Density, Fermi velocity, density of states near the Fermi level and volume per atom of crystals of space group P-6m2 that contain platinum

Table of density, Fermi velocity, density of states near the Fermi level and volume per atom for 8 crystals of space group P-6m2 that contain platinum. The calculations were done in Quantum ESPRESSO 7.5 with PBE.

| crystal | density (g/cm³) | mean Fermi velocity (×10⁵ m/s) | DOS within 0.2 eV of the Fermi level (states/eV per atom) | volume per atom (Å³) |
|---|---|---|---|---|
| FeNi2Pt | 12.124 | 2.96 | 1.059 | 12.611 |
| Ni2CuPt | 12.327 | 2.44 | 1.454 | 12.663 |
| PtRh3 | 14.379 | 3.27 | 1.924 | 14.545 |
| Cu3Pt | 12.225 | 8.22 | 0.360 | 13.098 |
| BaCdPt | 8.335 | 5.82 | 0.364 | 29.541 |
| PtRu3 | 14.539 | 4.88 | 0.841 | 14.228 |
| NiCuPt2 | 15.408 | 2.69 | 1.373 | 13.806 |
| PtIr3 | 21.576 | 4.03 | 1.430 | 14.849 |

Of all crystals in the table, Cu3Pt has the highest Fermi velocity (8.22 ×10⁵ m/s) and Ni2CuPt the lowest Fermi velocity (2.44 ×10⁵ m/s). Density of states near the Fermi level and Fermi velocity tend to move in opposite directions here: where the density of states near the Fermi level is higher, the Fermi velocity is mostly lower. Not every pair follows it. For PtRh3 the density of states near the Fermi level is 1.924 states/eV per atom and for NiCuPt2 it is 1.373 states/eV per atom, but the Fermi velocity of PtRh3 (3.27 ×10⁵ m/s) is higher than that of NiCuPt2 (2.69 ×10⁵ m/s). With density of states near the Fermi level values of 0.360 states/eV per atom and 0.364 states/eV per atom, Cu3Pt and BaCdPt are almost level, yet their Fermi velocities differ clearly (8.22 ×10⁵ m/s against 5.82 ×10⁵ m/s). Splitting the table: the 3 crystals that contain nickel average 2.70 ×10⁵ m/s in Fermi velocity, the rest 5.24 ×10⁵ m/s.